We calculate elastic constant C13, effective electron mass and elastic constant C12 for 9 crystals of three elements with PBE+D3, running CP2K, and list the results below.

| crystal | structure | C13 (GPa) | electron mass (mₑ) | C12 (GPa) |
|---|---|---|---|---|
| SnPbBr6 | R3 | 8 | 1.35 | 12 |
| LiSbS2 | R-3m | 25 | 0.27 | 30 |
| ZnIn2S4 | I-4 | 31 | 0.18 | 36 |
| SnPbCl6 | R3 | 7 | 1.52 | 14 |
| Sn4SeS7 | P3m1 | 13 | 0.39 | 30 |
| LiAgH2 | R-3m | 14 | 0.17 | 19 |
| ZnSnBr6 | R3 | 6 | 0.55 | 18 |
| LiSbSe2 | R-3m | 24 | 0.17 | 26 |
| Al3Sb2As | I-4m2 | 42 | 0.12 | 22 |

The table shows the effective electron mass mostly running against the elastic constant C13: higher elastic constant C13, smaller effective electron mass. Compare LiSbS2 with LiAgH2: the elastic constant C13 of LiSbS2 is higher (25 GPa against 14 GPa), and still its effective electron mass is larger, at 0.27 mₑ against 0.17 mₑ.